### Worked example on crystals of space group R3m that contain sulfur: maximum zone-centre phonon frequency without LO shift, density and band gap

The table below listed the maximum zone-centre phonon frequency without LO shift, density and band gap of 6 crystals of space group R3m that contain sulfur, all calculated with PBE in SIESTA 5.4.2. The band gaps here came from PBE, which usually gives values below those measured.

\begin{tabular}{lrrr}
\hline
crystal & max. phonon at Γ, no LO shift (cm⁻¹) & density (g/cm³) & band gap (eV) \\
\hline
Al2CS & 717.61 & 2.56 & 0.883 \\
Zn4CdSe4S & 318.34 & 5.02 & 0.850 \\
ZnHgS2 & 308.49 & 5.73 & 0.471 \\
CdHgS2 & 280.81 & 5.83 & 0.303 \\
CdNiS2 & 317.16 & 4.68 & 0.000 \\
CdCuS2 & 297.99 & 4.56 & 0.000 \\
\hline
\end{tabular}

Of all entries, Al2CS had the highest maximum zone-centre phonon frequency without LO shift (717.61 cm⁻¹) and CdHgS2 the lowest maximum zone-centre phonon frequency without LO shift (280.81 cm⁻¹). Crystals with a higher maximum zone-centre phonon frequency without LO shift mostly had a larger band gap as well, though the tendency was not strict. For CdNiS2 compared with CdHgS2, the tendency was reversed. The maximum zone-centre phonon frequency without LO shift was 317.16 cm⁻¹ against 280.81 cm⁻¹, while the band gap was 0.000 eV against 0.303 eV, so CdNiS2 had the higher maximum zone-centre phonon frequency without LO shift and still the smaller band gap. Although their maximum zone-centre phonon frequencies without LO shift were close (318.34 cm⁻¹ for Zn4CdSe4S, 317.16 cm⁻¹ for CdNiS2), the band gaps differed clearly: 0.850 eV against 0.000 eV.